Ionisation energy, band gap and surface energy across films with (100) faces

We calculate the ionisation energy, band gap and surface energy of 9 films with (100) faces with PBEsol, using GPAW, and collect the results below.

```
crystal         crystal structure    film  ionisation energy (eV)  band gap (eV)  surface energy (J/m²)
ZrTiO4(100)                Pmn2_1   5.8 Å                    7.55           4.08                  0.382
SiGeO4(100)                  Cmmm   6.1 Å                    8.21           3.28                  1.018
LiSbBr2F2(100)             Pmn2_1   7.8 Å                    6.45           3.11                  0.272
PbCl2(100)                   Pnma  11.3 Å                    5.80           2.85                  0.391
PbBr2(100)                 rutile  17.6 Å                    6.54           2.47                  0.136
ZnCd2SeS2(100)               Imm2   8.1 Å                    5.93           1.72                  0.413
Mg2CdO3(100)                 C2/m   6.6 Å                    4.76           1.62                  0.697
SrCu2SiS4(100)              I-42m  15.3 Å                    4.79           1.41                  0.415
Ga2AsCl(100)               Pmn2_1   6.0 Å                    5.41           0.68                  0.348
```

ZrTiO4(100) tops the table in band gap with 4.08 eV. Ga2AsCl(100) sits at the bottom with 0.68 eV. The ionisation energy and the band gap mostly increase together across the table.

Ga2AsCl(100) and Mg2CdO3(100) go the other way. Ga2AsCl(100) has the higher ionisation energy, 5.41 eV against 4.76 eV, and still its band gap is smaller, 0.68 eV against 1.62 eV. Crystals that contain oxygen, 3 in all, average 2.99 eV in band gap, against 2.04 eV for the remainder.